I computed work function and density of states near the Fermi level for 7 films that contain silver with WC, using SIESTA. The results are in the table. The structures were relaxed beforehand with PBEsol.

| crystal | crystal structure | film | work function (eV) | DOS within 0.2 eV of the Fermi level (states/eV per atom) |
|---|---|---|---|---|
| Ni3Cu4Ag2(010) | – | 11 Å, Ag at the surface | 4.7 | 0.74 |
| AgAu2(010) | Immm | 10.2 Å | 4.8 | 0.26 |
| TiAl5AgW2(010) | Fmm2 | 6.7 Å | 4.3 | 0.83 |
| AgAuPt2(010) | C2/m | 7.0 Å | 4.7 | 0.74 |
| CoAg(11-20) | WC type | 5.3 Å | 4.2 | 1.06 |
| AlAg(11-20) | R-3m | 8.8 Å | 4.3 | 0.41 |
| ScAg(110) | CsCl type | 9.6 Å | 3.1 | 1.04 |

The density of states near the Fermi level and the work function tend to move in opposite directions here. Compare Ni3Cu4Ag2(010) and AlAg(11-20). The density of states near the Fermi level of Ni3Cu4Ag2(010) is higher (0.74 states/eV per atom against 0.41 states/eV per atom), but its work function, 4.7 eV, is larger than that of AlAg(11-20), 4.3 eV. CoAg(11-20) has the highest density of states near the Fermi level in the table, 1.06 states/eV per atom. AgAu2(010) has the lowest, 0.26 states/eV per atom.